Calculations with r2SCAN in VASP provide the band gap on the k-point mesh and net spin moment per atom of the 14 crystals of space group P6_3/mmc gathered in the table below. The crystal structures used here had been relaxed beforehand with PBE+U. Gaps under 0.1 eV are given as zero. The column of mean atomic masses is derived from the formulae and does not depend on the calculations.

\begin{tabular}{lrrr}
\hline
crystal & gap on the k-point mesh (eV) & mean atomic mass (u) & net moment per atom (μB) \\
\hline
Ba3V2MnO9 & 1.0 & 48 & 0.333 \\
Ba3Mn2WO9 & 0.0 & 57 & 0.533 \\
Ba3Ti2MnO9 & 1.8 & 47 & 0.200 \\
Cs3MgFe2F9 & 0.9 & 47 & 0.000 \\
Mn4CrGaO7 & 0.3 & 35 & 0.000 \\
Mg4InFeO7 & 0.1 & 29 & 0.384 \\
Ga2Ni2O5 & 0.0 & 37 & 0.446 \\
Mg4ScCrO7 & 0.0 & 24 & 0.231 \\
CsK2Co2F9 & 0.8 & 36 & 0.572 \\
InFeCo4O7 & 0.0 & 40 & 0.000 \\
Cs3ZnNi2F9 & 3.1 & 50 & 0.267 \\
Cs3ZnFe2F9 & 0.9 & 50 & 0.000 \\
Zn4GaFeO7 & 1.2 & 38 & 0.385 \\
Cs2KV2F9 & 0.0 & 41 & 0.286 \\
\hline
\end{tabular}

As far as this set of crystals is concerned, the net spin moment per atom gives no clear indication of the band gap on the k-point mesh.